## Crystals of space group P3m1 that contain silver: formation energy, density and volume per atom

For this exercise we computed the formation energy, density and volume per atom of 7 crystals of space group P3m1 that contain silver with PBE, using VASP, and collected the results in the following table. Keep in mind that the mean atomic mass needs no calculation at all: the formula alone determines it.

```
crystal	formation energy (eV/atom)	density (g/cm³)	volume per atom (Å³)	mean atomic mass (u)
Cs5Ag3	0.08	3.0	69.2	123.52
Rb5Ag3	0.09	2.6	59.5	93.87
K5Ag3	0.09	2.1	52.3	64.89
CuAgSn2	0.00	7.9	21.5	102.21
In2AgAu6Pd	-0.08	13.1	20.7	162.57
Mg2ZnCdAgAu	-0.23	7.8	18.9	88.54
NiAgPdSn	0.13	9.3	17.4	97.92
```

If you plot the volume per atom against the density, most points follow a falling trend, so a higher density usually means a smaller volume per atom. Contrary to this tendency, Cs5Ag3 has a higher density than K5Ag3 (3.0 g/cm³ against 2.1 g/cm³), while its volume per atom is larger (69.2 Å³ against 52.3 Å³). It may seem surprising that Cs5Ag3 is denser than K5Ag3 while taking up more volume per atom. The explanation is the mean atomic mass, which is 123.52 u for Cs5Ag3 and only 64.89 u for K5Ag3. Density is mass over volume per atom, and the heavier atoms more than make up for the extra room. The volume per atom ranges from 17.4 Å³ for NiAgPdSn up to 69.2 Å³ for Cs5Ag3. The series K5Ag3 52.3 Å³, Rb5Ag3 59.5 Å³, Cs5Ag3 69.2 Å³ shows what happens when one element moves down its group: the volume per atom rises with every step. The calculations cannot tell us whether each of these crystals can be made, and a few of them exist only on paper.